Table of maximum shift of a host atom, maximum gap near the Fermi level and maximum atomic spin moment for point defects in crystals that contain oxygen

This section collects maximum shift of a host atom, maximum gap near the Fermi level and maximum atomic spin moment for 9 point defects in crystals that contain oxygen. All values are my own LDA results from SIESTA.

| crystal | crystal structure | defect | max. shift of a host atom (Å) | max. gap near the Fermi level (eV) | max. spin moment of an atom (μB) |
|---|---|---|---|---|---|
| K2SnO3 | Pnma | Sn vacancy, cell of 23 atoms | 1.6 | 1.44 | 0.43 |
| ScTaO4 | Pc | Ta vacancy, cell of 23 atoms | 1.1 | 2.56 | 0.88 |
| MgZnO2 | Cm | Mg vacancy (site 1 of 3), cell of 23 atoms | 0.6 | 1.92 | 0.61 |
| HfSnO4 | Cmmm | Sn vacancy, cell of 23 atoms | 0.6 | 2.50 | 0.73 |
| ZrO2 | Ccce | Zr vacancy, +2% biaxial strain in the (110) plane, cell of 23 atoms | 0.4 | 3.05 | 0.51 |
| SnO2 | P4_2/mnm | F interstitial, cell of 25 atoms | 0.4 | 0.27 | 0.32 |
| Mg2ZnCdO4 | P3m1 | Zn vacancy, cell of 31 atoms | 0.2 | 1.11 | 0.43 |
| WMoO4 | P-6m2 | Mo vacancy, cell of 23 atoms | 0.1 | 0.35 | 0.02 |
| Li3ClO | Pm-3m | Cl vacancy, cell of 39 atoms | 0.0 | 2.57 | 0.06 |

On the whole, the maximum atomic spin moment rises with the maximum shift of a host atom, though not for every pair. The Sn vacancy in K2SnO3 and the Mg vacancy in MgZnO2 go against this: the Sn vacancy in K2SnO3 has the larger maximum shift of a host atom of the two (1.6 Å against 0.6 Å), yet its maximum atomic spin moment is smaller (0.43 μB against 0.61 μB). Among the 3 entries that contain tin, the maximum shift of a host atom averages 0.9 Å. The remaining crystals average 0.4 Å. The maximum shift of a host atom is largest for the Sn vacancy in K2SnO3 and smallest for the Cl vacancy in Li3ClO.